## Crystals that contain germanium: mean nearest-neighbour distances

This entry gives mean nearest-neighbour distances for 16 crystals that contain germanium. The values come from LDA calculations in VASP. Unlike the other columns, the mean atomic mass is derived from the formula.

```
crystal        structure  mean atomic mass (u)  mean nearest-neighbour distance (Å)
Ga2Ge2Se5          P-3m1                  75.5                               2.6058
Ti2Si3Ge              C2                  42.1                               2.5324
Be2Ge2Pb          P4/nmm                  74.1                               2.5071
Ge3Sn               C2/m                  84.1                               2.4947
Fe3Ge           P6_3/mmc                  60.0                               2.4529
Pd3W3Si2Ge           P-6                 111.1                               2.4306
GeSe2             P3_221                  76.9                               2.3780
SiGe                Pmma                  50.4                               2.3751
ZrHfCo4Si2Ge2       Amm2                  70.7                               2.3377
Y2Ge2O5            P-3m1                  44.8                               2.2608
Ge3C                 R3m                  57.5                               2.1025
Si3GeC2            I-4m2                  30.2                               2.0054
GeC                  R3m                  42.3                               1.9757
GeC               P6_3mc                  42.3                               1.9618
ZrGe5N8             R-3m                  40.5                               1.9320
Li4SiGe3O10           P1                  24.1                               1.7311
```

For mean nearest-neighbour distance, the top value is 2.6058 Å, for Ga2Ge2Se5. The bottom value is 1.7311 Å, for Li4SiGe3O10. Mean atomic mass and mean nearest-neighbour distance tend to rise together. Where the mean atomic mass is higher, the mean nearest-neighbour distance is mostly larger. Compare ZrHfCo4Si2Ge2 with Ti2Si3Ge. ZrHfCo4Si2Ge2 has the higher mean atomic mass (70.7 u against 42.1 u), but its mean nearest-neighbour distance is smaller (2.3377 Å against 2.5324 Å). For Ti2Si3Ge and GeC (P6_3mc), the mean atomic mass is close (42.1 u, 42.3 u). The mean nearest-neighbour distance is 2.5324 Å for Ti2Si3Ge and 1.9618 Å for GeC (P6_3mc).